Minimum direct gap and volume per atom of crystals of three elements

For 18 crystals of three elements, the table gives the minimum direct gap and volume per atom as calculated with PBE+D3(BJ) using CP2K 2026.2.

```
crystal           minimum direct gap (eV)  volume per atom (Å³)
LiMgN (Pnma)                        2.321                10.286
GeSnO4 (I-4m2)                      1.288                12.625
SiGeN2 (R3m)                        2.196                13.166
SrSnO3 (Imma)                       1.563                13.824
Ge2N2O (Cmc2_1)                     2.873                13.862
LiMgAs (Pnma)                       1.668                19.223
Li3SI (R3)                          3.664                20.095
CsAuF2 (R-3m)                       0.411                20.346
CsAgF2 (R-3m)                       2.012                20.359
AgAuS (Fddd)                        1.084                20.639
PbBrF (P4/nmm)                      2.597                22.574
In4AsP3 (R3m)                       0.178                26.544
Ba2SO (R-3m)                        2.166                26.972
K3BrO (Pm-3m)                       0.903                27.870
K3TeF (Pm-3m)                       2.520                28.672
CdPbS2 (R3m)                        1.796                30.416
HgZnTe2 (P-4m2)                     0.221                31.951
Ca4BiI5 (I4/mmm)                    1.820                41.230
```

Of the crystals listed, Ca4BiI5 has the largest volume per atom, at 41.230 Å³, and LiMgN the smallest, at 10.286 Å³. No clear link between the volume per atom and the minimum direct gap appears in these data. Crystals that contain nitrogen, 3 in number, average 12.438 Å³ in volume per atom. The remaining ones average 24.223 Å³.